### Computed formation energy, density of states near the Fermi level and volume per atom for crystals that contain tellurium

This table covers 10 crystals that contain tellurium. Its columns give the formation energy, density of states near the Fermi level and volume per atom, computed with PBEsol using VASP. The mean atomic mass is not a calculated result. It follows directly from the formula.

| crystal | structure | formation energy (eV/atom) | DOS within 0.2 eV of the Fermi level (states/eV per atom) | mean atomic mass (u) | volume per atom (Å³) |
|---|---|---|---|---|---|
| ZrSnTe4 | Cmmm | -0.300 | 0.55 | 120 | 33.547 |
| Zn3Te2Se | Immm | -0.233 | 0.37 | 88 | 21.263 |
| LiBTeSe | Pmm2 | -0.219 | 0.16 | 56 | 20.122 |
| CdSnPbTe4 | R3m | -0.207 | 0.56 | 136 | 30.267 |
| GaCuTe2 | R3m | -0.189 | 0.18 | 97 | 26.959 |
| GaInNiTe4 | I-4 | -0.166 | 0.81 | 108 | 28.828 |
| CuGeTeS | R3m | -0.095 | 0.40 | 74 | 18.933 |
| Au2SnTe3 | Imm2 | -0.043 | 0.25 | 149 | 31.856 |
| GeSb2Te4 | R-3m | -0.012 | 0.33 | 118 | 28.863 |
| BiP3Te4Se2 | Imm2 | 0.143 | 0.54 | 97 | 24.389 |

BiP3Te4Se2 has the highest formation energy here, 0.143 eV/atom. ZrSnTe4 has the lowest, -0.300 eV/atom. For these crystals, the formation energy and the mean atomic mass show no clear link. We should keep in mind that not all of these crystals may be makeable. Calculations of this kind cannot show that. Some exist only on paper.